**A table of densities of states near the Fermi level for crystals with the rock-salt structure**

We calculated the densities of states near the Fermi level of 10 crystals with the rock-salt structure with PBEsol in SIESTA and list the results below. Before these calculations, the geometries were relaxed with PBE. The column of mean atomic mass is fixed by the composition and does not depend on the calculations.

```
crystal,DOS within 0.2 eV of the Fermi level (states/eV per atom),mean atomic mass (u)
ScN,0.03,29.5
YSb,0.15,105.3
ScSb,0.18,83.4
HfN,0.30,96.2
ZrN,0.33,52.6
NbC,0.37,52.5
TiN,0.42,30.9
InTe,0.49,121.2
LaTe,0.68,133.3
NiO,0.74,37.3
```

Between the density of states near the Fermi level and the mean atomic mass of these crystals there is no clear connection. The density of states near the Fermi level decreases steadily down the group in TiN 0.42 states/eV per atom, ZrN 0.33 states/eV per atom, HfN 0.30 states/eV per atom. Among these crystals, the density of states near the Fermi level is highest for NiO (0.74 states/eV per atom) and lowest for ScN (0.03 states/eV per atom).